## Table of ionisation energy, minimum direct gap and electron affinity for films with (11-20) faces

This table covers 11 films with (11-20) faces. For each of them it gives the ionisation energy, minimum direct gap and electron affinity. The values come from PBEsol calculations run in GPAW 26.7.0. Before these calculations, all structures were relaxed with PBE.

```
crystal,crystal structure,film,ionisation energy (eV),minimum direct gap (eV),electron affinity (eV)
SiC(11-20),wurtzite,"4.6 Å, H-capped",5.470,3.551,1.943
Zn4TeSe2S(11-20),P3m1,4.1 Å,5.968,2.971,2.997
GeSn(11-20),R-3m,"4.4 Å, H-capped",4.871,1.659,3.426
SiGeSn2(11-20),R3m,"6.5 Å, H-capped",4.732,1.371,3.643
GaInSb2(11-20),P3m1,4.5 Å,5.117,1.333,3.785
GaInBiAs(11-20),R3m,6.7 Å,4.431,0.286,4.193
Cd3SeS2(11-20),P3m1,6.4 Å,5.872,1.661,4.210
GaInSbAs(11-20),P3m1,6.6 Å,4.975,1.095,4.222
InAlN2(11-20),–,"7 Å, Al at the surface",5.529,1.059,4.471
AlGaInP3(11-20),P3m1,6.0 Å,5.467,0.671,4.837
InN(11-20),wurtzite,5.4 Å,5.277,0.368,4.910
```

The table shows a tendency. A larger minimum direct gap usually comes with a smaller electron affinity. InAlN2(11-20) and GaInBiAs(11-20) go against this tendency. InAlN2(11-20) has the larger minimum direct gap, 1.059 eV against 0.286 eV. Yet its electron affinity is larger, 4.471 eV against 4.193 eV.